Calculated formation energy and Young's modulus of crystals that contain indium

The formation energy and Young's modulus shown below were computed for 11 crystals that contain indium using PET-MAD-S 1.6 in UPET. The mean atomic mass listed in the table follows from the formula alone and was not computed.

```
crystal      structure  formation energy (eV/atom)  mean atomic mass (u)  Young's modulus (GPa)
Ga5InN6             Cm                       −0.55                  45.6                  246.4
Sc3Al2InN6          Cm                       −1.50                  32.3                  209.4
ScAl2InN4          I-4                       −1.27                  33.7                  207.8
ScIn5N6           P31m                       −0.41                  58.6                  140.2
AlIn5As2N4          Cm                       −0.19                  67.2                  106.9
AlInAsP           Pmm2                       −0.51                  61.9                   88.2
InSb         rock salt                       −0.05                 118.3                   67.3
Al3InCd2Se8         C2                       −0.92                  75.2                   51.0
Zn2In3Ag3        P-6m2                        0.03                  99.9                   41.7
Sr2LiInSb2      Pmn2_1                       −0.89                  90.1                   40.8
GaInTl2Se4       I-42m                       −0.69                 113.6                   33.0
```

Crystals with a higher mean atomic mass tend to have a lower Young's modulus. An example of an exception is provided by InSb and Sr2LiInSb2. The mean atomic mass is higher for InSb (118.3 u) than for Sr2LiInSb2 (90.1 u), but the Young's modulus is higher for InSb, at 67.3 GPa against 40.8 GPa. The 5 crystals that contain nitrogen have a mean Young's modulus of 182.1 GPa, compared with 53.7 GPa for the rest.